# Crystals of space group P3m1 that contain carbon: density of states near the Fermi level, density and lattice parameter a

The table lists 13 crystals of space group P3m1 that contain carbon with their density of states near the Fermi level, density and lattice parameter a. All values come from r2SCAN+rVV10 calculations run in VASP.

| crystal | DOS within 0.2 eV of the Fermi level (states/eV per atom) | density (g/cm³) | a (Å) |
|---|---|---|---|
| HfTiC2 | 0.1 | 7.73 | 3.72 |
| Si3Ge2PbC2 | 0.2 | 5.82 | 3.18 |
| GeC | 0.2 | 5.54 | 2.88 |
| SiC | 0.2 | 3.03 | 2.74 |
| SiGe3C2 | 0.3 | 4.88 | 3.04 |
| ZrSi2C3 | 0.3 | 4.45 | 2.91 |
| ZrTa3Al2C2 | 0.3 | 9.94 | 3.12 |
| Ge5PbC2 | 0.3 | 6.11 | 3.84 |
| Ti5TaC4 | 0.3 | 6.28 | 3.08 |
| TaSi3Ge2C2 | 0.3 | 6.09 | 3.00 |
| Zr5TaC4 | 0.5 | 7.41 | 3.29 |
| HfTaNb2C2 | 0.6 | 10.86 | 3.16 |
| V2Ge2SnC | 0.7 | 6.19 | 3.02 |

Ge5PbC2 has the largest lattice parameter a here, 3.84 Å. SiC has the smallest, 2.74 Å. Put the lattice parameter a next to the density. Where the lattice parameter a is larger, the density is mostly higher as well.

Ge5PbC2 and ZrTa3Al2C2 break the pattern. The lattice parameter a of Ge5PbC2 is larger: 3.84 Å against 3.12 Å. But its density is lower: 6.11 g/cm³ against 9.94 g/cm³. Group the crystals. The 5 that contain silicon have a mean lattice parameter a of 2.97 Å. The remaining ones have a mean of 3.26 Å.